**Distance to the site's neighbours and change in volume per atom of silver-doped crystals**

We calculated the distance to the site's neighbours and change in volume per atom of 7 silver-doped crystals. The method was PET-MAD-S 1.6+D3(BJ). The program was UPET 0.3.1. The results are collected in the table below.

\begin{tabular}{lrrrr}
\hline
crystal & crystal structure & defect & mean distance to neighbours (Å) & change in volume (\%) \\
\hline
Au2P3 & C2/m & Ag-doped, cell of 30 atoms & 2.40 & 0.3 \\
CdCu2GeS4 & Pmn2\_1 & Ag-doped, cell of 32 atoms & 2.52 & -0.5 \\
GaCuTe2 & I-42d & Ag-doped, cell of 40 atoms & 2.73 & 1.2 \\
InCuTe2 & I-42d & Ag-doped, cell of 32 atoms & 2.75 & 1.5 \\
Li2AlGaO4 & C222\_1 & Ag-doped, cell of 32 atoms & 2.29 & 3.7 \\
ZnHg2Te3 & C2 & Ag-doped, cell of 24 atoms & 2.72 & -2.7 \\
Cu3PSe4 & Pmn2\_1 & Ag-doped, cell of 32 atoms & 2.61 & 1.7 \\
\hline
\end{tabular}

- Let us start with the distance to the site's neighbours. Ag-doped InCuTe2 has the largest distance to the site's neighbours in the table, at 2.75 Å. Ag-doped Li2AlGaO4 has the smallest, at 2.29 Å.
- We looked for a connection between the distance to the site's neighbours and the change in volume per atom. In this table, none is clearly visible.
- A similar distance to the site's neighbours does not mean a similar change in volume per atom. Ag-doped GaCuTe2 has 2.73 Å and Ag-doped ZnHg2Te3 has 2.72 Å. Yet their change in volume per atom values are 1.2 % and -2.7 %.